Point defects in crystals that contain nitrogen and their calculated outward shift of the neighbours, defect formation energy and maximum shift of a host atom

This table gives the outward shift of the neighbours, defect formation energy and maximum shift of a host atom of 10 point defects in crystals that contain nitrogen as calculated with r2SCAN in VASP 6.6.1.

```
crystal    crystal structure                                               defect  mean outward shift of neighbours (Å)  defect formation energy (eV)  max. shift of a host atom (Å)
MgRuN2                   R3m                         Mg vacancy, cell of 27 atoms                                   0.0                           3.5                          0.297
Sc5InN6                P-3m1           Sc vacancy (site 3 of 3), cell of 47 atoms                                   0.1                          10.3                          0.125
ZrTi3C3N                 R3m           Ti vacancy (site 3 of 3), cell of 31 atoms                                   0.1                           7.1                          0.113
Zr3N4                  I-43d                          N vacancy, cell of 27 atoms                                   0.0                           0.1                          0.123
TaMoN2                 P-3m1                         Mo vacancy, cell of 35 atoms                                   0.1                           0.7                          0.193
ScAl2InN4               P3m1  N vacancy (next to 3 Al and 1 In), cell of 31 atoms                                   0.0                           4.8                          0.336
ScInN2                  Pmm2    Sc-on-In antisite (site 1 of 3), cell of 24 atoms                                   0.0                          -4.7                          0.072
AlIn2N3                 P3m1           In vacancy (site 2 of 2), cell of 23 atoms                                   0.1                           5.7                          0.183
ZrNbCN                  P3m1                         Nb vacancy, cell of 35 atoms                                   0.1                           5.6                          0.150
Al5InN6                   Cm           Al vacancy (site 1 of 5), cell of 35 atoms                                   0.3                           9.2                          0.310
```

- As a rule, where the defect formation energy is higher, the outward shift of the neighbours is larger too.
- Compare the N vacancy in ScAl2InN4 with the Mo vacancy in TaMoN2: although the N vacancy in ScAl2InN4 has the higher defect formation energy, 4.8 eV as opposed to 0.7 eV, its outward shift of the neighbours (0.0 Å) is smaller than that of the Mo vacancy in TaMoN2 (0.1 Å).
- The highest defect formation energy in this set belongs to the Sc vacancy in Sc5InN6 (10.3 eV) and the lowest to the Sc-on-In antisite in ScInN2 (-4.7 eV).

All defects considered here are neutral. Their energies refer to atoms exchanged with the pure elements.